**Results for point defects in crystals that contain sulfur: maximum gap near the Fermi level and maximum atomic spin moment**

For 13 point defects in crystals that contain sulfur, the table reports the maximum gap near the Fermi level and maximum atomic spin moment as calculated with r2SCAN in GPAW.

```
crystal	crystal structure	defect	max. gap near the Fermi level (eV)	max. spin moment of an atom (μB)
HfS2	I-42d	Nb-doped, cell of 30 atoms	2.00	0.600
BiSI	Pnma	Bi vacancy, cell of 23 atoms	0.69	0.134
W2Mo2Se3S5	–	16.7% I, sheet	0.84	0.708
NbS2I2	–	25% Te, sheet	0.81	0.317
ZnS	zinc blende	Ga-doped, cell of 32 atoms	2.12	0.238
Mg3Se2S	I-4m2	10% Sb	1.67	0.267
SnS2	I-42d	Bi-doped, cell of 30 atoms	1.30	0.133
TlBS3	P2_1/c	25% Si	0.73	0.234
MgCdS2	P3m1	Cd vacancy, cell of 35 atoms	2.36	0.239
BeS	zinc blende	3.7% As	2.74	0.215
HfTiS4	Pc	Cl-doped, cell of 24 atoms	0.46	0.657
CuCSN	R3m	Mn-doped, cell of 32 atoms	1.55	3.606
Mg4CdS5	R3m	Mg vacancy (site 2 of 4), cell of 29 atoms	2.86	0.257
```

In these crystals, the maximum atomic spin moment does not follow the maximum gap near the Fermi level in any clear way. No crystal here exceeds Mn-doped CuCSN in maximum atomic spin moment (3.606 μB), and none falls below Bi-doped SnS2 (0.133 μB).